**Computed effective hole mass, effective electron mass and band gap for a set of crystals that contain phosphorus**

For 12 crystals that contain phosphorus, the effective hole mass, effective electron mass and band gap were calculated with r2SCAN, using VASP 6.6.1. The results are given in the table below. The structures used here come from an earlier relaxation with PBEsol. Unlike the other columns, the mean atomic mass comes from the formula alone, not from the calculations.

\begin{tabular}{lrrrrr}
\hline
crystal & structure & mean atomic mass (u) & hole mass (mₑ) & electron mass (mₑ) & band gap (eV) \\
\hline
Ga3In2P5 & R3m & 59 & 0.259 & 0.168 & 1.2 \\
Al3InAs2P2 & R3m & 51 & 0.307 & 0.337 & 1.7 \\
AlGa4In2P7 & Imm2 & 54 & 0.282 & 0.343 & 1.6 \\
Ga4InAsP4 & R3m & 59 & 0.241 & 0.174 & 1.3 \\
AlInP2 & R3m & 51 & 0.286 & 0.333 & 1.7 \\
AlP & wurtzite & 29 & 0.471 & 0.319 & 2.3 \\
LiCrPBr & P3m1 & 42 & 1.161 & 0.915 & 0.7 \\
BPSe4 & I-4 & 60 & 0.406 & 0.848 & 1.3 \\
Ga3SbAsP & Imm2 & 73 & 0.124 & 0.069 & 0.7 \\
Ca2MgP2H4O10 & P-1 & 17 & 2.977 & 0.480 & 6.4 \\
Al4SbAs2P & Pmm2 & 51 & 0.350 & 0.292 & 1.0 \\
ScBAsP & R3m & 40 & 0.515 & 0.515 & 0.5 \\
\hline
\end{tabular}

The effective electron mass ranges from 0.069 mₑ for Ga3SbAsP to 0.915 mₑ for LiCrPBr. In most cases, a larger effective electron mass goes together with a larger effective hole mass. Comparing AlGa4In2P7 with AlP shows an exception. The effective electron mass of AlGa4In2P7 is larger (0.343 mₑ against 0.319 mₑ), while its effective hole mass is smaller (0.282 mₑ against 0.471 mₑ). In the comparison of AlInP2 with Al4SbAs2P, the tendency is broken as well. The effective electron mass is 0.333 mₑ for AlInP2 and 0.292 mₑ for Al4SbAs2P, so AlInP2 has the larger effective electron mass. The effective hole mass of AlInP2 is still smaller, with 0.286 mₑ against 0.350 mₑ. Taking the 4 crystals that contain gallium as one group, their mean effective electron mass is 0.189 mₑ. The remaining crystals have a mean of 0.505 mₑ.